For 11 crystals of space group P-6m2 that contain nitrogen I ran LDA calculations in GPAW to get the lattice parameter a, density of states near the Fermi level, formation energy and density. The values are in the table.

| crystal | a (Å) | DOS within 0.2 eV of the Fermi level (states/eV per atom) | formation energy (eV/atom) | density (g/cm³) |
|---|---|---|---|---|
| TaW2N3 | 2.855 | 0.41 | -0.8580 | 16.3 |
| W2MoN3 | 2.825 | 0.53 | -0.6188 | 14.3 |
| Ta2MoN3 | 2.887 | 0.37 | -1.2611 | 13.6 |
| TaNbN2 | 2.907 | 0.09 | -1.5824 | 12.1 |
| ZrHfN2 | 3.118 | 0.26 | -2.1377 | 10.9 |
| TaNb2N3 | 2.908 | 0.10 | -1.5848 | 10.9 |
| HfTiN2 | 3.008 | 0.26 | -2.0365 | 10.4 |
| Nb2MoN3 | 2.888 | 0.36 | -1.2927 | 8.8 |
| TiNb2N3 | 2.893 | 0.38 | -1.6709 | 7.6 |
| CdSiN2 | 3.321 | 0.39 | 0.7278 | 5.2 |
| MgSiN2 | 3.188 | 0.59 | 0.2267 | 2.7 |

Of all rows, MgSiN2 shows the highest density of states near the Fermi level, at 0.59 states/eV per atom. The lowest density of states near the Fermi level belongs to TaNbN2, at 0.09 states/eV per atom. I see a tendency for the density of states near the Fermi level to be higher where the formation energy is higher. Compare TaNbN2 and ZrHfN2. The formation energy of TaNbN2 is higher (-1.5824 eV/atom against -2.1377 eV/atom), and still its density of states near the Fermi level is lower (0.09 states/eV per atom against 0.26 states/eV per atom). There is one more case of this kind. Although the formation energy of Nb2MoN3 (-1.2927 eV/atom) is higher than that of TiNb2N3 (-1.6709 eV/atom), the density of states near the Fermi level of Nb2MoN3 is lower, 0.36 states/eV per atom compared with 0.38 states/eV per atom for TiNb2N3. Mean density of states near the Fermi level: 0.23 states/eV per atom over the 4 crystals that contain niobium, 0.40 states/eV per atom over all others.